The table lists the volume per atom and density of 15 crystals that contain oxygen, calculated with BLYP in VASP. The mean atomic mass is independent of the calculations, being determined by the formula.

<table>
<tr><th>crystal</th><th>structure</th><th>volume per atom (Å³)</th><th>mean atomic mass (u)</th><th>density (g/cm³)</th></tr>
<tr><td>HfO2</td><td>P2_1/c</td><td>12.0</td><td>70.16</td><td>9.7</td></tr>
<tr><td>PbO2</td><td>fluorite</td><td>13.8</td><td>79.73</td><td>9.6</td></tr>
<tr><td>CdO</td><td>rock salt</td><td>14.2</td><td>64.20</td><td>7.5</td></tr>
<tr><td>CuO</td><td>I4/mmm</td><td>10.0</td><td>39.77</td><td>6.6</td></tr>
<tr><td>HfIn4SiO6</td><td>C2</td><td>16.4</td><td>63.49</td><td>6.4</td></tr>
<tr><td>BaZrO3</td><td>cubic perovskite</td><td>15.7</td><td>55.31</td><td>5.9</td></tr>
<tr><td>FeO</td><td>rock salt</td><td>10.4</td><td>35.92</td><td>5.7</td></tr>
<tr><td>CuO</td><td>Cccm</td><td>11.6</td><td>39.77</td><td>5.7</td></tr>
<tr><td>Cu2O</td><td>Pn-3m</td><td>14.0</td><td>47.70</td><td>5.7</td></tr>
<tr><td>BaTiO3</td><td>P4mm</td><td>14.3</td><td>46.64</td><td>5.4</td></tr>
<tr><td>MnO</td><td>rock salt</td><td>11.4</td><td>35.47</td><td>5.2</td></tr>
<tr><td>HfIn4SiO6</td><td>P1</td><td>21.9</td><td>63.49</td><td>4.8</td></tr>
<tr><td>KNbO3</td><td>cubic perovskite</td><td>13.4</td><td>36.00</td><td>4.5</td></tr>
<tr><td>MgO2</td><td>Pa-3</td><td>9.9</td><td>18.77</td><td>3.1</td></tr>
<tr><td>TiO</td><td>P4/mmm</td><td>17.5</td><td>31.93</td><td>3.0</td></tr>
</table>

Crystals with a higher mean atomic mass tend to have a higher density as well. Compared with CuO (I4/mmm), HfIn4SiO6 (P1) has a higher mean atomic mass (63.49 u against 39.77 u) but a lower density (4.8 g/cm³ against 6.6 g/cm³), contrary to the trend. HfIn4SiO6 (P1) has the heavier atoms, yet its density is below that of CuO (I4/mmm). The cause is the volume per atom, 21.9 Å³ against 10.0 Å³, which enters the density as the denominator under the mean atomic mass.